Crystals that contain tellurium: band gap and net spin moment per atom

Calculated values of band gap and net spin moment per atom for 14 crystals that contain tellurium follow. Method: r2SCAN+rVV10, program: VASP 6.6.1. Structures were relaxed beforehand with PBE. Mean atomic mass comes from the formula, not from the calculations.

| crystal | mean atomic mass (u) | band gap (eV) | net moment per atom (μB) |
|---|---|---|---|
| Co2WTeO8 (P2) | 46.4 | 0.57 | 0.50 |
| Mn2TeS (Cm) | 67.4 | 0.53 | 2.50 |
| Mn2TeS (P-6m2) | 67.4 | 0.19 | 0.00 |
| Mn2TeSe (P3m1) | 79.1 | 0.61 | 2.50 |
| CrTe (rock salt) | 89.8 | 0.00 | 2.00 |
| NaMn2InTe4 (I-42m) | 94.8 | 1.66 | 0.00 |
| Mn3CdTe4 (P-3m1) | 98.5 | 0.00 | 1.79 |
| VTe2 (CdI2 type) | 102.0 | 0.00 | 0.46 |
| MnCdTe2 (P3m1) | 105.6 | 1.07 | 1.25 |
| Mn3HgTe4 (P-3m1) | 109.5 | 0.00 | 1.53 |
| Co3PtTe4 (P2/m) | 110.3 | 0.00 | 0.46 |
| Mn2HgTe3 (Imm2) | 115.5 | 0.46 | 1.67 |
| CrAuTe2 (P-3m1) | 126.0 | 0.00 | 0.81 |
| Eu2TeSe (R-3m) | 127.6 | 0.00 | 3.50 |

Knowing the net spin moment per atom of an entry says little about its band gap in this table.